For 6 point defects in crystals that contain phosphorus, we calculated outward shift of the neighbours, defect formation energy and maximum shift of a host atom with PBEsol+D3(BJ) as implemented in GPAW 26.7.0, and the results are collected below.

```
crystal     crystal structure                                                      defect  mean outward shift of neighbours (Å)  defect formation energy (eV)  max. shift of a host atom (Å)
Ga6As5P                  P3m1                  As vacancy (site 3 of 5), cell of 35 atoms                                −0.409                         2.975                            0.6
Ga5InAs4P2                 Pm                  As vacancy (site 1 of 4), cell of 23 atoms                                −0.229                         2.637                            0.8
Ga2AsP                    R3m                         Ga-on-As antisite, cell of 28 atoms                                −0.019                         2.227                            0.1
GaP               zinc blende                          P-on-Ga antisite, cell of 32 atoms                                 0.020                         2.046                            0.0
Al3BAs2P2                P3m1  Al-on-As antisite (next to 1 Al and 3 B), cell of 32 atoms                                 0.069                         1.994                            0.1
Ga5BP6                   P3m1            B-on-Ga antisite (site 2 of 5), cell of 36 atoms                                −0.301                         0.497                            0.3
```

There is a clear tendency in the table for a larger outward shift of the neighbours to come with a smaller maximum shift of a host atom. Look at the As vacancy in Ga5InAs4P2 and the As vacancy in Ga6As5P to see that the rule is not strict: the As vacancy in Ga5InAs4P2 has a larger outward shift of the neighbours (−0.229 Å against −0.409 Å), but a larger maximum shift of a host atom (0.8 Å against 0.6 Å). All defects here are neutral. Their energies refer to atoms exchanged with the pure elements.